## Exercise: mean nearest-neighbour distance and density for crystals of the CsCl type

This exercise uses 13 crystals of the CsCl type. Their mean nearest-neighbour distance and density come from calculations with r2SCAN+SOC in the unnamed code. The mean atomic mass was worked out from the formula. It is not a result of the calculations.

```
crystal,mean atomic mass (u),mean nearest-neighbour distance (Å),density (g/cm³)
CsBr,106,3.744,4.372
LiAu,102,2.654,11.667
VRu,76,2.586,9.479
LaAl,83,3.300,4.977
NbRu,97,2.736,10.219
AlCo,43,2.445,6.338
RuSi,65,2.523,8.675
TiRu,74,2.656,8.573
AlCu,45,2.560,5.819
TaV,116,2.730,12.289
RbBr,83,3.575,3.903
ZnCu,64,2.529,8.599
AlIr,110,2.592,13.579
```

Sort the crystals by mean atomic mass. The mean nearest-neighbour distance then mostly grows as well. So a higher mean atomic mass tends to mean a larger mean nearest-neighbour distance. The trend has exceptions. One is AlIr. Its mean atomic mass is 110 u, above the 83 u of LaAl. But its mean nearest-neighbour distance, 2.592 Å, is smaller than the 3.300 Å of LaAl. Of all the crystals, CsBr has the largest mean nearest-neighbour distance. It is 3.744 Å. At the other end stands AlCo, with 2.445 Å.